The following table gathers calculated elastic constant C11 and Young's modulus for 16 crystals of space group P-6m2. The calculations were performed in SevenNet 0.13.0 at the SevenNet-0 level.

```
crystal    C11 (GPa)  Young's modulus (GPa)
TaVN2         569.81                 256.78
W3Mo2C5       510.15                 371.22
TaW2C3        462.19                 323.84
V2W3C5        431.42                 313.59
Co3Ni5Ru2     307.58                 148.24
TaNbCo4       302.28                 141.88
Mn4AlGaC2     272.77                 126.14
LiNi6P4       237.70                 100.04
Al5Co3Ru2     210.93                 112.80
YAlNi4        200.29                 156.97
Ti4TeO3       183.73                  75.42
Mg2ZnCuO4     153.62                  91.59
VMnZnAl9      147.41                  51.34
Zr2V          124.04                  56.45
LaGaIn         66.92                  14.63
NaLiHg         25.17                  16.13
```

- At 569.81 GPa, the elastic constant C11 of TaVN2 is the highest in the table, whereas that of NaLiHg, at 25.17 GPa, is the lowest.
- Taken as a whole, the table shows the elastic constant C11 increasing with the Young's modulus, albeit not in every case.
- The tendency does not hold for YAlNi4 and Mn4AlGaC2. Although the Young's modulus of YAlNi4 is higher (156.97 GPa as against 126.14 GPa), its elastic constant C11 of 200.29 GPa is lower than the 272.77 GPa of Mn4AlGaC2.
- The 3 crystals that contain tungsten have a mean elastic constant C11 of 467.92 GPa, the remainder one of 215.56 GPa.